For 17 crystals that contain lead, the mean nearest-neighbour distances were calculated with PET-OMat-S using UPET. The results are tabulated below. No calculation was needed for the mean atomic mass, which followed from the formula.

```
crystal	structure	mean nearest-neighbour distance (Å)	mean atomic mass (u)
Ca3Pb	Cu3Au type	3.6014	81.86
KPb2	cubic Laves	3.5855	151.17
HfPb	CsCl type	3.1460	192.84
Pb2TeS	Pmmm	3.0718	143.51
CsPbCl3	Amm2	3.0366	89.29
Pb4Se3S	P-6m2	2.9853	137.22
SnPb5Se2S4	P1	2.9509	120.07
PbSnS2	Pmmm	2.9387	97.51
Sn2PbS3	P-3m1	2.9367	90.13
GaCu6Pb	Pmm2	2.5754	82.27
BaPbSO2	P4/mmm	2.4851	81.72
Nb6PbS16	Amm2	2.3912	55.55
LiAuPbN2	P-4m2	2.3057	87.82
Mg2PbN2	P-3m1	2.2753	56.76
Pd2PbO3	Cmmm	2.1565	78.01
TiSnPb2O6	P4mm	2.0674	67.70
BaTi2PbO6	Pmm2	2.0324	53.63
```

A higher mean atomic mass tended to go with a larger mean nearest-neighbour distance. SnPb5Se2S4 (mean atomic mass 120.07 u, mean nearest-neighbour distance 2.9509 Å) and Ca3Pb (mean atomic mass 81.86 u, mean nearest-neighbour distance 3.6014 Å) did not fit: the crystal with the higher mean atomic mass had the smaller mean nearest-neighbour distance. Of all entries, Ca3Pb gave the largest mean nearest-neighbour distance (3.6014 Å) and BaTi2PbO6 the smallest (2.0324 Å).